The numbers below are calculated, not measured. They give density and mean nearest-neighbour distance for 11 crystals that contain titanium, from PET-OMAD-S runs in UPET 0.3.1.

| crystal | structure | density (g/cm³) | mean nearest-neighbour distance (Å) |
|---|---|---|---|
| HfTi3O8 | I-42m | 6.220 | 1.891 |
| Ti2TaPdSi4 | Pmmm | 7.102 | 2.538 |
| TiSi2O6 | C2/c | 3.150 | 1.652 |
| Hf2Ti3SiCN3 | Imm2 | 7.636 | 2.141 |
| Ti6TaNb5Al12 | I4mm | 5.399 | 2.803 |
| ZrTiGe2 | P-6m2 | 6.418 | 2.617 |
| TiTaAl8 | P2/m | 4.522 | 2.789 |
| TiTaSiC3 | C222_1 | 6.533 | 1.958 |
| Hf2TiN3 | P-3m1 | 11.550 | 2.191 |
| Ti4PdPt3Si3Sn | R3m | 8.715 | 2.528 |
| Ba2TiSnO6 | P4/mmm | 6.707 | 2.164 |

Hf2TiN3 has the highest density, at 11.550 g/cm³. TiSi2O6 has the lowest, at 3.150 g/cm³. Sorting by density doesn't put the mean nearest-neighbour distances in any clear order. The mean density is 8.469 g/cm³ for the 3 crystals that contain hafnium. For all others it is 6.068 g/cm³.